# Fermi velocity and mean nearest-neighbour distance of crystals that contain magnesium

The table lists Fermi velocity and mean nearest-neighbour distance for 7 crystals that contain magnesium, calculated with WC in SIESTA.

| crystal | mean Fermi velocity (×10⁵ m/s) | mean nearest-neighbour distance (Å) |
|---|---|---|
| MgAg (CsCl type) | 12.86 | 2.851 |
| MgAuSn (half-Heusler) | 10.08 | 2.795 |
| MgNi2Sn (Heusler) | 6.34 | 2.651 |
| MgTl (CsCl type) | 13.00 | 3.160 |
| MgCu2 (I4/mmm) | 10.50 | 2.539 |
| Mg2CdAg (Heusler) | 13.11 | 2.913 |
| MgRu (P4/mmm) | 3.58 | 2.710 |

In mean nearest-neighbour distance, the table spans from MgCu2, at 2.539 Å, up to MgTl, at 3.160 Å. There is a general tendency for a larger mean nearest-neighbour distance to go with a higher Fermi velocity. The comparison of MgRu with MgCu2 runs against the tendency: the mean nearest-neighbour distance of MgRu is larger (2.710 Å against 2.539 Å), whereas its Fermi velocity is lower (3.58 ×10⁵ m/s against 10.50 ×10⁵ m/s).